# Table: density of states near the Fermi level and Fermi velocity of crystals that contain nickel

The table below gives the density of states near the Fermi level and Fermi velocity of 14 crystals that contain nickel, all calculated with PW91 in SIESTA. Bear in mind that the structures were relaxed with a different method, PBEsol, before these runs.

| crystal | DOS within 0.2 eV of the Fermi level (states/eV per atom) | mean Fermi velocity (×10⁵ m/s) |
|---|---|---|
| NiAs2 (fluorite) | 0.3 | 5.560 |
| FeNi3 (R-3m) | 1.1 | 2.831 |
| FeNi3 (I4/mmm) | 1.0 | 2.497 |
| TaNi3 (I4/mmm) | 0.4 | 4.386 |
| Ni3Pt (Cmmm) | 1.6 | 2.477 |
| FeNiRu2 (C2/m) | 1.1 | 3.622 |
| FeNi (R-3m) | 0.8 | 3.724 |
| TiNi (CsCl type) | 1.4 | 3.473 |
| CoNiPt (P3m1) | 1.1 | 3.365 |
| MnNi3 (Cu3Au type) | 1.0 | 2.512 |
| FeCoNi2 (Pmmm) | 0.8 | 3.213 |
| VNiSi (half-Heusler) | 1.3 | 1.369 |
| MnFeNiPd (P4mm) | 0.6 | 3.778 |
| Ni3Pd (Cmmm) | 1.6 | 2.457 |

There is a general tendency for the Fermi velocity to be lower where the density of states near the Fermi level is higher. The trend breaks down for TiNi and FeNi3 (I4/mmm). Although TiNi has the higher density of states near the Fermi level of the two (1.4 states/eV per atom and 1.0 states/eV per atom), its Fermi velocity is higher than that of FeNi3 (I4/mmm) (3.473 ×10⁵ m/s and 2.497 ×10⁵ m/s).